Below are the minimum direct gap and density of 7 crystals of space group P-4m2 that contain selenium. We calculated them with MS2, using VASP.

```
crystal  minimum direct gap (eV)  density (g/cm³)
HgPbSe2                     0.88             6.89
MgHgSe2                     0.94             5.76
Cd2SeS                      1.12             5.16
ZnCdSe2                     1.14             5.46
CdPbSe2                     1.29             5.86
Zn2SeS                      2.00             4.80
Mg2SeS                      3.47             2.73
```

Crystals with a larger minimum direct gap tend to have a lower density. The rule is not strict. CdPbSe2 and Cd2SeS break the pattern. With 1.29 eV against 1.12 eV, CdPbSe2 has the larger minimum direct gap. Its density of 5.86 g/cm³ is higher than the 5.16 g/cm³ of Cd2SeS. The mean density is 4.23 g/cm³ for the 3 crystals that contain sulfur, and 5.99 g/cm³ for the rest. Of all the crystals here, HgPbSe2 has the highest density: 6.89 g/cm³. At the other end sits Mg2SeS, with 2.73 g/cm³.